### Table of films with (001) faces with maximum atomic spin moment and work function

I computed maximum atomic spin moment and work function for 13 films with (001) faces with PBEsol, using GPAW. The results are in the table.

| crystal | crystal structure | film | max. spin moment of an atom (μB) | work function (eV) |
|---|---|---|---|---|
| Fe(001) | bcc | 8.4 Å | 2.9 | 4.0 |
| Co2Si(001) | Pnma | 10.5 Å | 1.1 | 4.7 |
| MnP(001) | Pnma | 8.7 Å | 2.0 | 5.0 |
| CoPd(001) | – | 9 Å, Pd at the surface | 2.0 | 4.9 |
| Fe2Ni(001) | Cmcm | 3.4 Å | 2.8 | 4.5 |
| Co3Cu2(001) | C2/m | 3.9 Å | 1.7 | 4.5 |
| MnSi(001) | P2_13 | 11.2 Å | 2.6 | 4.4 |
| MnAu2(001) | I4/mmm | 12.9 Å | 3.8 | 4.7 |
| Co(001) | fcc | 19.0 Å | 1.8 | 4.8 |
| CoCu3(001) | C2/c | 3.5 Å | 1.7 | 4.8 |
| ZrTiAg(001) | – | 12 Å, Ti at the surface | 1.0 | 4.0 |
| TiCoCu(001) | – | 9 Å, Co at the surface | 0.7 | 4.3 |
| FeB(001) | Cmcm | 5.9 Å | 1.7 | 5.1 |

Sorting by maximum atomic spin moment gives no clear order in the work function.